The maximum zone-centre phonon frequency without LO shift, band gap, density and volume per atom listed here for 7 crystals that contain magnesium are calculated values (PBE, VASP).

| crystal | structure | max. phonon at Γ, no LO shift (cm⁻¹) | band gap (eV) | density (g/cm³) | volume per atom (Å³) |
|---|---|---|---|---|---|
| Mg2AsF | R3m | 383 | 1.008 | 3.11 | 19.013 |
| Mg4HfN4 | P-43m | 658 | 2.288 | 4.62 | 13.241 |
| CaMgC4 | Cm | 1881 | 2.089 | 2.17 | 14.316 |
| Mg3P2 | Pn-3m | 377 | 1.103 | 2.05 | 21.819 |
| Sr2MgMoO6 | I4/m | 780 | 2.188 | 5.14 | 12.645 |
| MgCuO2 | P-6m2 | 522 | 0.000 | 4.44 | 11.202 |
| Mg2BeAsP | P3m1 | 386 | 1.069 | 3.02 | 18.000 |

A higher density generally goes with a smaller volume per atom here, though not in every case. An exception: Mg2AsF has a higher density than CaMgC4 (3.11 g/cm³ against 2.17 g/cm³), yet its volume per atom is larger (19.013 Å³ against 14.316 Å³).

Density is mean atomic mass divided by volume per atom. For Mg2AsF the larger volume is outweighed by heavier atoms, 35.63 u compared with 18.74 u for CaMgC4, so Mg2AsF is denser. Of all entries, Sr2MgMoO6 reaches the highest density, 5.14 g/cm³, while Mg3P2 has the lowest density, 2.05 g/cm³.